Films with (101) faces: work function, density of states near the Fermi level, surface energy and mean nearest-neighbour distance

Below are r2SCAN results for 11 films with (101) faces. The calculations were run in the unnamed code and give the work function, density of states near the Fermi level, surface energy and mean nearest-neighbour distance of each crystal.

```
crystal        crystal structure    film  work function (eV)  DOS within 0.2 eV of the Fermi level (states/eV per atom)  surface energy (J/m²)  mean nearest-neighbour distance (Å)
TlNi2S2(101)              I4/mmm   7.1 Å               4.792                                                      0.828                   0.41                               2.2995
CuO(101)                P4_2/mmc   5.1 Å               5.573                                                      0.572                   0.66                               1.8354
CoSn2(101)                I4/mcm  10.2 Å               4.385                                                      0.682                   0.78                               2.6084
Th2Ag(101)                I4/mcm   9.1 Å               3.286                                                      1.252                   1.26                               3.0824
Th2Ga(101)                I4/mcm   9.1 Å               3.128                                                      1.061                   1.26                               3.0501
Th3Si2(101)               P4/mbm   3.6 Å               3.069                                                      1.221                   1.61                               2.7753
Ti5AlSb2(101)             I4/mcm   9.2 Å               3.860                                                      1.068                   1.67                               2.7198
Zr2Rh(101)                I4/mcm   4.2 Å               3.606                                                      1.140                   1.76                               2.5530
NbRh(101)                 P4/mmm   6.8 Å               4.603                                                      1.102                   2.43                               2.7156
V8Au(101)                 I4/mmm  11.6 Å               3.734                                                      1.167                   2.68                               2.4600
W2B(101)                  I4/mcm   5.4 Å               4.235                                                      0.686                   3.53                               2.2923
```

Of all crystals listed, Th2Ag(101) has the highest density of states near the Fermi level (1.252 states/eV per atom). CuO(101) has the lowest density of states near the Fermi level (0.572 states/eV per atom). There is an inverse tendency between density of states near the Fermi level and work function. Crystals with a higher density of states near the Fermi level mostly show a smaller work function.

Compare V8Au(101) with Th2Ga(101). The density of states near the Fermi level is 1.167 states/eV per atom for V8Au(101) and 1.061 states/eV per atom for Th2Ga(101). The work function, however, is 3.734 eV for V8Au(101) and 3.128 eV for Th2Ga(101), so that of V8Au(101) is larger. TlNi2S2(101) and CoSn2(101) form another exception. The density of states near the Fermi level of TlNi2S2(101) (0.828 states/eV per atom) is higher than that of CoSn2(101) (0.682 states/eV per atom). The work function of TlNi2S2(101) (4.792 eV) is, however, larger than that of CoSn2(101) (4.385 eV). 3 crystals in the table contain thorium. Their mean density of states near the Fermi level is 1.178 states/eV per atom. The remaining crystals average 0.906 states/eV per atom.